## Band gaps of crystals of 5 elements

The table below holds 13 crystals of 5 elements. Its columns give the band gaps. The values come from calculations with PW91 in VASP. The atomic positions and cells had already been relaxed with PBE. Mean atomic mass needs no calculation of the crystal. The formula fixes it.

| crystal | structure | mean atomic mass (u) | band gap (eV) |
|---|---|---|---|
| In2Tl2IBr2Cl | P4mm | 120.1 | 1.543 |
| Sn2Pb4TeSeS4 | Amm2 | 116.8 | 0.814 |
| Ca2Cd2SbAsI2 | Fmm2 | 94.4 | 1.120 |
| Cs2InBiBrCl5 | I4mm | 84.7 | 1.394 |
| Cs2InSbBrCl5 | I4mm | 76.0 | 0.903 |
| InFeCo4NiSb | R3m | 73.4 | 0.000 |
| Ti2TaNbSi2Ge2 | Pmm2 | 71.4 | 0.000 |
| Ti4Ta2NbVSi8 | Cmmm | 57.6 | 0.000 |
| SrMgNb2Pb2O9 | P-3m1 | 57.1 | 2.744 |
| BaSrHfTiO6 | Cm | 54.7 | 2.421 |
| Sr2MgNb2PbO9 | P-3m1 | 49.1 | 2.869 |
| ScAl2InCd2O8 | Pm | 40.5 | 1.580 |
| Li2Pd2PtSN8 | C2/m | 40.4 | 0.000 |

Compare the band gap with the mean atomic mass. No clear pattern connects the two in this table.